**Results for films with (11-20) faces: work function and surface energy**

Below are 8 films with (11-20) faces with their work function and surface energy. All values come from PBE calculations run in the unnamed code.

| crystal | crystal structure | film | work function (eV) | surface energy (J/m²) |
|---|---|---|---|---|
| MoC(11-20) | WC type | 7.3 Å | 4.23 | 3.33 |
| TiNbInC(11-20) | P-6m2 | 7.9 Å | 3.59 | 2.15 |
| MoSiC2(11-20) | P3m1 | 4.7 Å | 4.51 | 1.88 |
| Al4NiCu2(11-20) | R3m | 4.1 Å | 4.21 | 1.24 |
| TaW2N3(11-20) | P-6m2 | 7.3 Å | 4.47 | 1.94 |
| Ag2F(11-20) | CdI2 type | 6.1 Å | 4.71 | 0.59 |
| TiNbAlC(11-20) | P6_3mc | 7.7 Å | 3.40 | 2.55 |
| CoNiAs2(11-20) | P-3m1 | 3.6 Å | 4.79 | 0.53 |

The work function mostly runs against the surface energy. A crystal whose surface energy is higher usually has a smaller work function. MoC(11-20) and TiNbInC(11-20) break the pattern. MoC(11-20) has the higher surface energy, 3.33 J/m² to 2.15 J/m², but its work function is larger, 4.23 eV to 3.59 eV. The largest work function in the table belongs to CoNiAs2(11-20) (4.79 eV), the smallest to TiNbAlC(11-20) (3.40 eV). Among the 4 crystals that contain carbon, the work function averages 3.93 eV. The other crystals average 4.54 eV.